## Table of effective hole mass and band gap for crystals of four elements

This table contains calculated values of the effective hole mass and band gap for 10 crystals of four elements. The calculations were made with PBE+D4 in VASP. All structures had been relaxed with PBEsol before the values were calculated.

```
crystal            hole mass (mₑ)  band gap (eV)
MgCd4Te2Se3 (R3m)            0.22            0.4
AlIn5AsP5 (P3m1)             0.16            0.5
MgZnCd2O4 (Pm)               0.42            0.6
MgZn4Te2Se3 (R3m)            0.25            0.8
Ag2HIO (Pnma)                1.47            1.3
LaIn2BiO6 (R32)              2.12            2.0
MgAl4HgO8 (F-43m)            0.90            2.5
MgAlInO4 (R3m)               2.63            2.7
LaAl2BiO6 (R32)              1.82            2.8
MgZnAl4O8 (F-43m)            1.09            4.5
```

- Where the effective hole mass is larger, the band gap is usually larger too.
- An exception is LaIn2BiO6: its effective hole mass is larger than that of MgZnAl4O8 (2.12 mₑ against 1.09 mₑ), yet its band gap is smaller (2.0 eV against 4.5 eV).
- Averaged over the 7 crystals that contain oxygen, the effective hole mass is 1.49 mₑ. Over the other crystals it is 0.21 mₑ.